The table lists the elastic constant C44, mean nearest-neighbour distance, longitudinal speed of sound and transverse speed of sound of 8 crystals of two elements. All values were calculated with r2SCAN in GPAW.

\begin{tabular}{lrrrrr}
\hline
crystal & structure & C44 (GPa) & mean nearest-neighbour distance (Å) & longitudinal speed of sound (km/s) & transverse speed of sound (km/s) \\
\hline
BaPb2 & CdI2 type & 24.7 & 3.25 & 2.626 & 1.46 \\
LaPt2 & cubic Laves & 71.8 & 2.93 & 4.004 & 2.04 \\
TaCu & P4/mmm & 104.9 & 2.75 & 4.399 & 2.03 \\
MgRh & CsCl type & 76.9 & 2.69 & 5.456 & 3.00 \\
NbS & I4\_1md & 100.7 & 2.51 & 6.994 & 3.92 \\
GaAs & zinc blende & 59.4 & 2.46 & 5.110 & 3.00 \\
Si3Ge & P3m1 & 51.7 & 2.37 & 7.532 & 4.56 \\
Ge5C3 & P-43m & 130.0 & 2.09 & 7.020 & 4.33 \\
\hline
\end{tabular}

In most pairs of crystals, the one with the higher transverse speed of sound has the smaller mean nearest-neighbour distance. LaPt2 and TaCu break the tendency. With 2.04 km/s, the transverse speed of sound of LaPt2 is higher than the 2.03 km/s of TaCu. Its mean nearest-neighbour distance, 2.93 Å, is larger than the 2.75 Å of TaCu. BaPb2 has the largest mean nearest-neighbour distance in the table, at 3.25 Å. Ge5C3 has the smallest, at 2.09 Å.